Calculated distance to the site's neighbours, density of states near the Fermi level and substitution energy for zirconium-doped crystals that contain carbon

Here 15 zirconium-doped crystals that contain carbon appear with their distance to the site's neighbours, density of states near the Fermi level and substitution energy, each computed with PBEsol using VASP 6.6.1.

| crystal | crystal structure | defect | mean distance to neighbours (Å) | DOS within 0.4 eV of the Fermi level (states/eV per atom) | substitution energy (eV) |
|---|---|---|---|---|---|
| VC | rock salt | Zr-doped, cell of 32 atoms | 2.17 | 0.5 | 0.5 |
| TaC | NiAs type | Zr-doped, cell of 36 atoms | 2.32 | 0.4 | −0.1 |
| Ti2AlC | P6_3/mmc | Zr-doped, cell of 32 atoms | 2.22 | 0.4 | 0.4 |
| TaNbC2 | P-6m2 | Zr-doped, cell of 32 atoms | 2.22 | 0.4 | −0.4 |
| HfTiCO | R3m | Zr-doped, cell of 28 atoms | 2.27 | 0.4 | 0.0 |
| NbSiC2 | P3m1 | Zr-doped, cell of 32 atoms | 2.16 | 0.3 | −0.3 |
| Hf3TiAl2C2 | P3m1 | Zr-doped, cell of 32 atoms | 2.26 | 0.3 | 0.0 |
| Hf2TiCN2 | P-3m1 | Zr-doped, cell of 24 atoms | 2.27 | 0.3 | 0.2 |
| TaNbCN | R3m | Zr-doped, cell of 28 atoms | 2.26 | 0.3 | −1.2 |
| HfTaNb2C4 | P4/mmm | Zr-doped, cell of 32 atoms | 2.29 | 0.3 | −0.6 |
| TiTa2C3 | I4/mmm | Zr-doped, cell of 30 atoms | 2.26 | 0.3 | 0.3 |
| TiTaC2 | R-3m | Zr-doped, cell of 28 atoms | 2.25 | 0.3 | 0.3 |
| HfTiCN | R3m | Zr-doped, cell of 28 atoms | 2.26 | 0.3 | 0.2 |
| YC2 | I4/mmm | Zr-doped, cell of 24 atoms | 2.51 | 0.3 | 0.6 |
| Ti4C3N | Pm-3m | Zr-doped, cell of 32 atoms | 2.21 | 0.2 | 0.5 |

Zr-doped NbSiC2 shows the smallest distance to the site's neighbours, 2.16 Å, and Zr-doped YC2 the largest, 2.51 Å. The distance to the site's neighbours and the substitution energy show no clear relation in this table. Compare Zr-doped VC and Zr-doped NbSiC2: similar distances to the site's neighbours (2.17 Å, 2.16 Å), clearly different substitution energies (0.5 eV, −0.3 eV). We treat the defects as neutral and take the pure elements as the source and sink of exchanged atoms.